## Table of band gaps: crystals of space group Cmc2_1

The table lists the band gaps of 12 crystals of space group Cmc2_1, calculated with HSE06@PBE in GPAW. The geometries come from an earlier relaxation with LDA. The mean atomic mass follows directly from the formula.

| crystal | mean atomic mass (u) | band gap (eV) |
|---|---|---|
| Ba2YGaTe5 | 119 | 0.92 |
| CsHgSbSe3 | 115 | 1.55 |
| CsHgSbSe2S | 108 | 1.65 |
| Ba2InSbSe5 | 101 | 1.36 |
| CsHgSbS3 | 92 | 1.98 |
| LaTaO4 | 64 | 5.27 |
| MgZn2O3 | 34 | 3.59 |
| Na2GeO3 | 28 | 5.06 |
| Na2SiO3 | 20 | 5.93 |
| Si2N2O | 20 | 6.60 |
| LiSi2N3 | 18 | 6.55 |
| Li2SiO3 | 15 | 7.33 |

In most pairs of crystals, the one with the higher mean atomic mass has the smaller band gap. The trend fails for CsHgSbSe3 against Ba2InSbSe5. With the higher mean atomic mass (115 u against 101 u), CsHgSbSe3 has the larger band gap (1.55 eV against 1.36 eV). The largest band gap belongs to Li2SiO3 (7.33 eV), the smallest to Ba2YGaTe5 (0.92 eV). The 4 crystals that contain silicon have a mean band gap of 6.60 eV, the others one of 2.67 eV. Calculations of this kind leave open whether all these crystals can be made. Some are known only on paper.